We consider here 19 films with (110) faces, whose ionisation energy, electron affinity and minimum direct gap were computed with PBE in GPAW 26.7.0 and are listed in the table that follows. The geometries used here are those obtained from an earlier relaxation with PBEsol.

```
crystal          crystal structure                     film  ionisation energy (eV)  electron affinity (eV)  minimum direct gap (eV)
SrF2(110)                 fluorite                   10.2 Å                    6.43                   0.935                     5.50
C(110)                     diamond          3.8 Å, H-capped                    3.86                   1.114                     2.74
CsCl(110)                rock salt                   12.2 Å                    5.46                   1.236                     4.22
YNbO4(110)                    C2/c                    9.5 Å                    5.29                   1.859                     3.48
KNaSe(110)            half-Heusler                   12.9 Å                    3.96                   2.104                     1.98
NaBr(110)                rock salt                    8.4 Å                    6.03                   2.308                     3.72
SnC(110)               zinc blende          8.9 Å, H-capped                    4.46                   2.610                     1.99
Mg2BeSi3N6(110)                  –  10 Å, Be at the surface                    6.27                   3.465                     2.86
GaP(110)               zinc blende                    3.8 Å                    5.49                   3.577                     2.21
InCuSe2(110)                 I-42d                    4.1 Å                    5.06                   3.650                     1.41
Ga2InAs3(110)               Cmc2_1                   12.0 Å                    4.96                   3.964                     0.99
Sn7Se5S2(110)                 C2/m                    8.1 Å                    4.72                   4.059                     0.89
CdSnAs2(110)                 I-42d                    4.3 Å                    5.23                   4.150                     1.17
CdSe(110)                rock salt                    4.0 Å                    5.08                   4.194                     0.89
BC2N(110)                   P222_1                    5.1 Å                    5.63                   4.236                     1.61
GaAgSe2(110)                 I-42d                    6.3 Å                    5.71                   4.299                     1.42
MgCdS2(110)                 P4/mmm                   10.6 Å                    4.84                   4.382                     1.47
AlP(110)                         –   10 Å, P at the surface                    5.73                   4.734                     1.29
In2Ge2O7(110)                 C2/m                    5.2 Å                    7.26                   5.608                     1.72
```

A larger electron affinity tends to go with a smaller minimum direct gap in this table. Compare In2Ge2O7(110) with Ga2InAs3(110). With 5.608 eV against 3.964 eV, In2Ge2O7(110) has a larger electron affinity, yet its minimum direct gap of 1.72 eV is larger than the 0.99 eV of Ga2InAs3(110). If one separates the 3 crystals that contain cadmium from the others, the mean minimum direct gap is 1.18 eV in the first group and 2.38 eV in the second.